## Formation energy and mean nearest-neighbour distance across crystals that contain carbon

The table lists 14 crystals that contain carbon with their formation energy and mean nearest-neighbour distance. All values come from PET-OMat-S calculations run in UPET 0.3.1.

```
crystal              formation energy (eV/atom)  mean nearest-neighbour distance (Å)
Nb2Si3C5 (R3m)                           0.0013                               1.9614
Zn2Fe3Co3C2 (P4mm)                      -0.0337                               2.0231
CrWMoC2 (R3m)                            0.0266                               2.0604
Ta3CN2 (Imm2)                           -0.9030                               2.1026
Sc2Ni3Ru3C2 (P-4m2)                     -0.3127                               2.1360
Sc5C3N (P6_3mc)                         -0.6798                               2.1490
Mn4Sn2CN (P-3m1)                        -0.0546                               2.1982
Ta2Nb5C7 (C2/m)                         -0.5587                               2.2271
ZrWC2 (R-3m)                            -0.4554                               2.2366
ZrTa2C3 (I4/mmm)                        -0.7486                               2.2416
Si11C (C222)                             0.5063                               2.3559
Y3Ti3Al2C2 (P4mm)                       -0.3658                               2.3642
Nb2AlC (R3m)                            -0.5251                               2.3651
Ti2Fe4SnC (P4/mmm)                       0.2111                               2.4464
```

Si11C has the highest formation energy here, 0.5063 eV/atom. Ta3CN2 has the lowest, -0.9030 eV/atom. Now compare the mean nearest-neighbour distance with the formation energy. In this table there is no clear relation between them. Group the crystals. The 3 that contain tantalum have a mean formation energy of -0.7368 eV/atom. The remaining ones have a mean of -0.1529 eV/atom.